For this exercise, the defect formation energy and maximum gap near the Fermi level of 18 tin vacancies were calculated with PBEsol, using the unnamed plane-wave code, and collected in the table below.

| crystal | crystal structure | defect | defect formation energy (eV) | max. gap near the Fermi level (eV) |
|---|---|---|---|---|
| HfSn3O8 | C222 | Sn vacancy (site 1 of 2), cell of 35 atoms | 12.548 | 2.145 |
| Si2SnO6 | C2 | Sn vacancy, cell of 35 atoms | 12.185 | 2.347 |
| SnO2 | Pbca | Sn vacancy, cell of 47 atoms | 12.183 | 0.962 |
| HfSnO4 | P-42_1m | Sn vacancy, cell of 47 atoms | 12.123 | 2.649 |
| Ba3ZrSn2O9 | P-3m1 | Sn vacancy, cell of 44 atoms | 11.357 | 3.394 |
| SiGeSn2O8 | P2 | Sn vacancy (site 1 of 2), cell of 47 atoms | 11.295 | 1.897 |
| GeSnO4 | P2/c | Sn vacancy, cell of 23 atoms | 11.225 | 1.326 |
| BaSnO3 | cubic perovskite | Sn vacancy, cell of 34 atoms | 10.710 | 2.079 |
| Ba2TiSnO6 | Amm2 | Sn vacancy, cell of 39 atoms | 10.633 | 2.549 |
| Li2SnN2 | P-3m1 | Sn vacancy, cell of 44 atoms | 6.961 | 1.564 |
| SiGe3Sn2N8 | R3m | Sn vacancy (6-fold site), cell of 27 atoms | 6.908 | 0.626 |
| Ca3SnO | Pm-3m | Sn vacancy, cell of 34 atoms | 4.191 | 0.420 |
| MgSnO2 | P2_1/m | Sn vacancy, cell of 31 atoms | 3.609 | 1.468 |
| SrSnS3 | Pnma | Sn vacancy, cell of 39 atoms | 3.521 | 0.406 |
| Sn3PbO4 | – | Sn vacancy (site 2 of 2), sheet, cell of 31 atoms | 2.797 | 1.804 |
| MgSn2Pb2Se5 | Imm2 | Sn vacancy (site 2 of 2), cell of 29 atoms | 1.015 | 0.238 |
| RbSn2AsBr2 | P-6m2 | Sn vacancy, cell of 23 atoms | 0.217 | 0.546 |
| Mg2SnS3 | Immm | Sn vacancy, cell of 29 atoms | 0.173 | 1.056 |

The largest maximum gap near the Fermi level in the table belonged to the Sn vacancy in Ba3ZrSn2O9, at 3.394 eV, while the Sn vacancy in MgSn2Pb2Se5 had the smallest maximum gap near the Fermi level, at 0.238 eV. The table showed a tendency for the maximum gap near the Fermi level to be larger in crystals whose defect formation energy was higher. One exception was the Sn vacancy in SnO2. Its defect formation energy of 12.183 eV was higher than the 10.633 eV of the Sn vacancy in Ba2TiSnO6, but its maximum gap near the Fermi level of 0.962 eV was smaller than the 2.549 eV of the Sn vacancy in Ba2TiSnO6. We also recorded an exception for the Sn vacancy in HfSn3O8 against the Sn vacancy in Ba3ZrSn2O9. With defect formation energy values of 12.548 eV and 11.357 eV, the Sn vacancy in HfSn3O8 was the one with the higher defect formation energy, but its maximum gap near the Fermi level (2.145 eV) was smaller than that of the Sn vacancy in Ba3ZrSn2O9 (3.394 eV). All defects were taken as neutral. Their energies referred to atoms exchanged with the pure elements.